This table records the calculated density and volume per atom for 8 crystals that contain platinum. All calculations were done with PET-MAD-S 1.6 in UPET.

| crystal | structure | density (g/cm³) | volume per atom (Å³) |
|---|---|---|---|
| TiPt | Pmma | 13.1 | 15.439 |
| Cs2PtI6 | Fm-3m | 5.3 | 42.387 |
| NiPdPt2Si4 | Pm | 9.7 | 14.260 |
| Sc2Pt3Si2 | Pbam | 10.8 | 16.112 |
| PdPtSn8 | C222 | 8.6 | 24.111 |
| ThPt2Si2 | I4/mmm | 12.8 | 17.636 |
| ThPt2B2C | I4/mmm | 13.9 | 13.041 |
| InAuPtSn | P3m1 | 12.1 | 21.476 |

A larger volume per atom tended to go with a lower density in this set. Comparing ThPt2Si2 with NiPdPt2Si4 went against the tendency: the volume per atom of ThPt2Si2 was larger (17.636 Å³ against 14.260 Å³), yet its density was higher (12.8 g/cm³ against 9.7 g/cm³). Cs2PtI6 gave the largest volume per atom of all the crystals listed (42.387 Å³), and ThPt2B2C gave the smallest volume per atom (13.041 Å³).